### Calculated band gap and density of crystals that contain tellurium

For 7 crystals that contain tellurium, the band gap and density were calculated with SCAN in VASP and are given below.

```
crystal            band gap (eV)  density (g/cm³)
ScAuTe2 (R-3m)              0.40            6.381
PdTe (NiAs type)            0.00            9.183
PdTe2 (CdI2 type)           0.00            8.368
SnPb3Te4 (Cmmm)             0.46            7.695
Ga2TeS (P4/mmm)             0.00            5.767
ZnTe (wurtzite)             1.65            5.677
NaScTe2 (I4/mcm)            1.24            4.241
```

Ga2TeS and ZnTe have nearly the same density (5.767 g/cm³ and 5.677 g/cm³) but clearly different band gaps (0.00 eV and 1.65 eV). Across the table, the band gap largely falls as the density rises. SnPb3Te4 has a higher density than Ga2TeS, 7.695 g/cm³ against 5.767 g/cm³, but a larger band gap, 0.46 eV against 0.00 eV. This runs against the trend.